**Sheets that contain manganese: maximum atomic spin moment and band gap**

Calculations with rSCAN in GPAW give the maximum atomic spin moment and band gap shown here. The set holds 6 sheets that contain manganese. Each crystal structure was first relaxed with PBEsol, then used in these calculations.

| crystal | max. spin moment of an atom (μB) | band gap (eV) |
|---|---|---|
| MnPSe3 | 4.2 | 0.000 |
| MnFePBr | 2.8 | 0.000 |
| MnPTe3 | 2.9 | 0.000 |
| MnPS3 | 4.2 | 0.253 |
| MnCdBr2Cl2 | 4.4 | 2.829 |
| MnCdCl4 | 4.4 | 2.981 |

There is a tendency here. Crystals with a larger band gap mostly show a larger maximum atomic spin moment too.